For 9 crystals of space group I4mm that contain oxygen, the band gaps were computed with WC, using SIESTA. The results are given in the table. All structures used here were first relaxed with PBEsol. No calculation was needed for the mean atomic mass, since it follows from the formula.

| crystal | band gap (eV) | mean atomic mass (u) |
|---|---|---|
| ZrRuPb2O6 | 0.0 | 70 |
| Ba3NbRhO7 | 0.0 | 60 |
| ZrHfPb2O6 | 2.1 | 78 |
| ZrTiPb2O6 | 2.2 | 65 |
| Ba3SrZr2Sn2O12 | 2.2 | 56 |
| ZrSnPb2O6 | 2.3 | 72 |
| BaSr3Zr2Sn2O12 | 2.4 | 51 |
| Sr3ZrHfO7 | 3.2 | 54 |
| SrLaGaO4 | 3.3 | 51 |

Crystals with a larger band gap mostly have a lower mean atomic mass, though this is a tendency and not a strict rule. Compare ZrSnPb2O6 with Ba3NbRhO7. Although ZrSnPb2O6 has the larger band gap (2.3 eV versus 0.0 eV), its mean atomic mass of 72 u is higher than the 60 u of Ba3NbRhO7.